I calculated the mean nearest-neighbour distance and density of 16 crystals of space group P4/mmm that contain ruthenium with SevenNet-l3i5 in SevenNet, and the table below lists the results. The mean atomic mass is fixed by the formula, so it is not part of the calculated results.

| crystal | mean nearest-neighbour distance (Å) | mean atomic mass (u) | density (g/cm³) |
|---|---|---|---|
| Cr2FeRuN | 2.05 | 54.98 | 8.34 |
| KRu2BiO6 | 2.13 | 54.62 | 7.26 |
| HfRuSn2O6 | 2.17 | 61.30 | 7.62 |
| Sr2RuPbO6 | 2.18 | 57.95 | 6.76 |
| CaRuTeO2 | 2.34 | 60.15 | 5.47 |
| Ni3RuSi8 | 2.35 | 41.82 | 5.04 |
| V2MnRu | 2.54 | 64.47 | 8.31 |
| Al2CuRu | 2.59 | 54.64 | 6.65 |
| TiCuRu2 | 2.63 | 78.39 | 9.26 |
| Ti2MnRu | 2.64 | 62.94 | 7.38 |
| Ti2CuRu | 2.67 | 65.09 | 7.31 |
| TiNbRu2 | 2.69 | 85.73 | 9.27 |
| TiTaRu2 | 2.70 | 107.74 | 11.67 |
| Ta2NbRu3 | 2.74 | 126.34 | 12.99 |
| Ta3Ru2 | 2.77 | 149.00 | 15.00 |
| NbRu | 2.77 | 96.99 | 9.96 |

I get the lowest density for Ni3RuSi8 (5.04 g/cm³) and the highest density for Ta3Ru2 (15.00 g/cm³). As a rough rule, a higher density comes with a higher mean atomic mass in these crystals. Cr2FeRuN and Ti2CuRu do not fit the trend: density 8.34 g/cm³ against 7.31 g/cm³, yet mean atomic mass 54.98 u against 65.09 u, so the mean atomic mass of Cr2FeRuN is lower. Ti2CuRu is the less dense of the two even though its atoms are heavier. The reason is that they take up more room, 14.79 Å³ per atom against 10.95 Å³ for Cr2FeRuN. I split the table: the 3 crystals that contain tantalum average 13.22 g/cm³ in density, the remaining ones 7.59 g/cm³. Some of these crystals exist only on paper, and nothing in these calculations tells me whether they can be made.